### Volume per atom, band gap and density of crystals of space group P-31m that contain oxygen, calculated values

This entry collects the volume per atom, band gap and density of 8 crystals of space group P-31m that contain oxygen. The values are results of PBE calculations performed with CP2K. The column of mean atomic mass is derived from the chemical formulae rather than from the calculations. Measured band gaps are usually larger than those obtained with PBE.

```
crystal         volume per atom (Å³)  band gap (eV)  mean atomic mass (u)  density (g/cm³)
PbSb2O6                         15.8          1.497                  60.7              6.4
AlGaIn2O4                       12.8          0.000                  48.8              6.3
ScGa2In3Cu6O12                  13.3          0.385                  45.9              5.7
Sc2GaIn3Cu6O12                  13.5          0.448                  44.9              5.5
CaSb2O6                         14.4          2.149                  42.2              4.9
CrIn2O6                         11.7          0.452                  42.0              6.0
CaAs2O6                         12.2          2.902                  31.8              4.3
CrP2O6                           9.3          0.000                  23.3              4.1
```

Taken as a whole, the table shows a larger volume per atom for crystals whose mean atomic mass is higher. Compare AlGaIn2O4 and CaSb2O6: the mean atomic mass is higher for AlGaIn2O4 (48.8 u against 42.2 u), whereas the volume per atom of AlGaIn2O4 is smaller (12.8 Å³ against 14.4 Å³). This does not follow the tendency. At the upper end of the range in volume per atom stands PbSb2O6, with 15.8 Å³. At the lower end stands CrP2O6, with 9.3 Å³.